Crystals of space group Pm: mean nearest-neighbour distance, effective electron mass and effective hole mass

For 9 crystals of space group Pm, mean nearest-neighbour distance, effective electron mass and effective hole mass were calculated with PBE+D3(BJ), using VASP 6.6.1. Mean atomic mass is fixed by the formula, so it is not a result of these calculations.

| crystal | mean nearest-neighbour distance (Å) | mean atomic mass (u) | electron mass (mₑ) | hole mass (mₑ) |
|---|---|---|---|---|
| W3MoTe2SeS5 | 2.464 | 95.2 | 0.60 | 0.9 |
| Sc2SbAsTe2Se4 | 2.724 | 85.8 | 0.55 | 0.2 |
| ScSb3Te4Se2 | 2.869 | 107.9 | 0.27 | 0.1 |
| AlGa2BAs4 | 2.274 | 59.6 | 0.21 | 0.1 |
| Cs2SnPbBr3Cl3 | 3.007 | 93.8 | 0.20 | 0.2 |
| Bi4S4Br3Cl | 2.758 | 103.3 | 0.41 | 0.8 |
| GaIn3Se3S | 2.540 | 85.4 | 0.08 | 0.1 |
| Al4Ga2Sb3P3 | 2.454 | 58.8 | 0.17 | 0.2 |
| Sb8Te5S7 | 2.649 | 91.8 | 0.28 | 0.4 |

Crystals with a higher mean atomic mass mostly have a larger mean nearest-neighbour distance as well. An exception: W3MoTe2SeS5 has a higher mean atomic mass than Sc2SbAsTe2Se4 (95.2 u against 85.8 u), while its mean nearest-neighbour distance is smaller (2.464 Å against 2.724 Å). Of all crystals here, Cs2SnPbBr3Cl3 has the largest mean nearest-neighbour distance and AlGa2BAs4 the smallest.

These results say nothing about whether every listed crystal can be made, and some have never existed outside of paper.